Longitudinal speed of sound, transverse speed of sound and lattice parameter a of crystals of space group Pc

For 6 crystals of space group Pc, the longitudinal speed of sound, transverse speed of sound and lattice parameter a given here were calculated with PBE, using VASP.

<table>
<tr><th>crystal</th><th>longitudinal speed of sound (km/s)</th><th>transverse speed of sound (km/s)</th><th>a (Å)</th></tr>
<tr><td>TaNbN2</td><td>7.53</td><td>4.601</td><td>4.120</td></tr>
<tr><td>Ta2AsP</td><td>5.40</td><td>3.088</td><td>4.814</td></tr>
<tr><td>TaNbAsP</td><td>5.88</td><td>3.370</td><td>4.824</td></tr>
<tr><td>HfGeO4</td><td>6.25</td><td>3.303</td><td>4.881</td></tr>
<tr><td>HfVO4</td><td>6.41</td><td>3.345</td><td>4.913</td></tr>
<tr><td>HfTiS4</td><td>5.00</td><td>2.783</td><td>5.970</td></tr>
</table>

The transverse speed of sound is highest for TaNbN2 and lowest for HfTiS4, with values of 4.601 km/s and 2.783 km/s. As a rule, though with some exceptions, the crystals with the higher longitudinal speeds of sound also have the higher transverse speeds of sound. For HfGeO4 (longitudinal speed of sound 6.25 km/s, transverse speed of sound 3.303 km/s) and TaNbAsP (longitudinal speed of sound 5.88 km/s, transverse speed of sound 3.370 km/s), the tendency fails: the higher longitudinal speed of sound belongs to HfGeO4, yet its transverse speed of sound is lower. The 3 crystals that contain tantalum have a mean transverse speed of sound of 3.686 km/s, and the others one of 3.144 km/s.